Here we have 10 films that contain indium, and for each of them the surface energy, ionisation energy, electron affinity and band gap as calculated with PBE. The calculations were run in VASP 6.6.1.

| crystal | crystal structure | film | surface energy (J/m²) | ionisation energy (eV) | electron affinity (eV) | band gap (eV) |
|---|---|---|---|---|---|---|
| InCu3O2(0001) | R-3m | 13.1 Å | 0.056 | 4.3 | 3.9 | 0.5 |
| GaInAsP(010) | Cm | 8.2 Å | 0.420 | 5.2 | 3.9 | 1.3 |
| In2Sb2Te5Se(010) | Cm | 8.5 Å | 0.105 | 5.2 | 4.0 | 1.2 |
| AlInSbP(11-20) | R3m | 8.5 Å | 0.283 | 4.9 | 4.0 | 0.9 |
| In5As3P2(11-20) | R3m | 6.5 Å | 0.521 | 5.0 | 4.4 | 0.6 |
| MgGaInO4(11-20) | R3m | 6.8 Å | 1.064 | 6.1 | 4.4 | 1.7 |
| LiInO2(001) | I4_1/amd | 7.1 Å | 0.752 | 5.3 | 4.4 | 0.9 |
| AlIn4As5(11-20) | R3m | 6.5 Å | 0.496 | 5.0 | 4.5 | 0.5 |
| ZnAlInO4(11-20) | R3m | 6.6 Å | 0.993 | 6.2 | 4.5 | 1.7 |
| AlInCu2Se4(11-20) | P-3m1 | 5.9 Å | 0.191 | 5.5 | 4.5 | 1.0 |

The band gap and the ionisation energy tend to move together. A larger band gap usually comes with a higher ionisation energy, but not in every case. One exception is GaInAsP(010) compared with AlInCu2Se4(11-20). Although the band gap of GaInAsP(010) is larger, at 1.3 eV against 1.0 eV, its ionisation energy of 5.2 eV is lower than the 5.5 eV of AlInCu2Se4(11-20).